### Calculated ionisation energy, electron affinity and band gap for films with (010) faces

The table below lists ionisation energy, electron affinity and band gap for 9 films with (010) faces, calculated with PBE in VASP. The structures used were those relaxed previously with r2SCAN, a separate method.

```json
[
  {"crystal": "Ga3In3Sb2As4(010)", "crystal structure": "Cm", "film": "19.2 Å", "ionisation energy (eV)": 4.5, "electron affinity (eV)": 4.23, "band gap (eV)": 0.3},
  {"crystal": "AlGaAsP(010)", "crystal structure": "Cm", "film": "5.9 Å", "ionisation energy (eV)": 5.4, "electron affinity (eV)": 4.92, "band gap (eV)": 0.4},
  {"crystal": "Si5Sn(010)", "crystal structure": "Imm2", "film": "11.9 Å, H-capped", "ionisation energy (eV)": 4.3, "electron affinity (eV)": 3.66, "band gap (eV)": 0.6},
  {"crystal": "Sc4AlGaN6(010)", "crystal structure": "C2/m", "film": "9.2 Å", "ionisation energy (eV)": 3.5, "electron affinity (eV)": 2.39, "band gap (eV)": 1.1},
  {"crystal": "Tl3AsSe2S(010)", "crystal structure": "Cm", "film": "14.4 Å", "ionisation energy (eV)": 4.6, "electron affinity (eV)": 3.47, "band gap (eV)": 1.1},
  {"crystal": "Ta2O5(010)", "crystal structure": "Pmmn", "film": "6.5 Å", "ionisation energy (eV)": 5.6, "electron affinity (eV)": 3.62, "band gap (eV)": 2.0},
  {"crystal": "NaNO2(010)", "crystal structure": "Imm2", "film": "10.8 Å", "ionisation energy (eV)": 6.3, "electron affinity (eV)": 4.33, "band gap (eV)": 2.0},
  {"crystal": "ZrHfO4(010)", "crystal structure": "Pmmn", "film": "7.1 Å", "ionisation energy (eV)": 5.8, "electron affinity (eV)": 2.29, "band gap (eV)": 3.5},
  {"crystal": "Y2Si2O7(010)", "crystal structure": "P2_1/c", "film": "10.8 Å", "ionisation energy (eV)": 6.4, "electron affinity (eV)": 2.19, "band gap (eV)": 4.2}
]
```

Among these crystals the band gap is largest for Y2Si2O7(010) (4.2 eV) and smallest for Ga3In3Sb2As4(010) (0.3 eV). In general, the ionisation energy is higher where the band gap is larger. One departure from this concerns Sc4AlGaN6(010) and AlGaAsP(010). Although the band gap of Sc4AlGaN6(010) is larger, at 1.1 eV against 0.4 eV, its ionisation energy is lower, at 3.5 eV against 5.4 eV.